## The formation energy and net spin moment per atom of crystals that contain cobalt, as calculated

Listed below are 9 crystals that contain cobalt with their formation energy and net spin moment per atom. All values were calculated with PBEsol in GPAW.

```json
[
  {"crystal": "GaCo2Re", "structure": "Heusler", "formation energy (eV/atom)": 0.079, "net moment per atom (μB)": 0.92},
  {"crystal": "CoCu3", "structure": "Pmmm", "formation energy (eV/atom)": 0.134, "net moment per atom (μB)": 0.38},
  {"crystal": "CoNiCuPt", "structure": "Pmmm", "formation energy (eV/atom)": 0.021, "net moment per atom (μB)": 0.70},
  {"crystal": "BaCoNiAs2", "structure": "I-4m2", "formation energy (eV/atom)": -0.637, "net moment per atom (μB)": 0.17},
  {"crystal": "Co2Cu3AgBi2", "structure": "R3m", "formation energy (eV/atom)": 0.341, "net moment per atom (μB)": 0.17},
  {"crystal": "MnCo3Sn3Pb", "structure": "R3", "formation energy (eV/atom)": 0.183, "net moment per atom (μB)": 0.33},
  {"crystal": "MnFe14Co", "structure": "Cmmm", "formation energy (eV/atom)": 0.017, "net moment per atom (μB)": 2.04},
  {"crystal": "ZnCo5O8", "structure": "F-43m", "formation energy (eV/atom)": -1.149, "net moment per atom (μB)": 0.21},
  {"crystal": "Al8Co3Ni5", "structure": "Pmmm", "formation energy (eV/atom)": -0.637, "net moment per atom (μB)": 0.07}
]
```

Of all crystals listed, MnFe14Co has the largest net spin moment per atom, at 2.04 μB, and Al8Co3Ni5 the smallest, at 0.07 μB. No clear relation between the formation energy and the net spin moment per atom can be seen in this table.